Computed Fermi velocity, degree of spin polarisation near the Fermi level and mean nearest-neighbour distance of crystals that contain silicon

For 9 crystals that contain silicon, Fermi velocity, degree of spin polarisation near the Fermi level and mean nearest-neighbour distance were calculated with PBE in GPAW. The table sums up what came out.

| crystal | structure | mean Fermi velocity (×10⁵ m/s) | degree of spin polarisation (%) | mean nearest-neighbour distance (Å) |
|---|---|---|---|---|
| MnPtSi | half-Heusler | 5.09 | 38.8 | 2.5191 |
| Fe2NiSi | F-43m | 2.98 | 46.7 | 2.4499 |
| VCo2Si | Heusler | 2.01 | 65.8 | 2.4610 |
| MnHgSi | half-Heusler | 5.25 | 34.2 | 2.7114 |
| FeSi | P6_3/mmc | 2.78 | 52.9 | 2.2826 |
| MnCoNiSi | F-43m | 2.90 | 46.6 | 2.4586 |
| MnRh2Si | Heusler | 3.84 | 11.4 | 2.5987 |
| FeCoSiGe | P4mm | 2.95 | 16.8 | 2.4318 |
| FeSi | zinc blende | 2.04 | 70.6 | 2.2515 |

The highest degree of spin polarisation near the Fermi level in the table belongs to FeSi (zinc blende), at 70.6 %, and the lowest to MnRh2Si, at 11.4 %. Sorting by degree of spin polarisation near the Fermi level mostly sorts by Fermi velocity in reverse: crystals with a higher degree of spin polarisation near the Fermi level generally show a lower Fermi velocity.

The trend breaks for MnPtSi and FeCoSiGe. With 38.8 % against 16.8 %, the degree of spin polarisation near the Fermi level of MnPtSi is higher, while its Fermi velocity of 5.09 ×10⁵ m/s is higher than the 2.95 ×10⁵ m/s of FeCoSiGe. For degree of spin polarisation near the Fermi level, the mean is 32.8 % across the 4 crystals that contain manganese and 50.6 % across the others.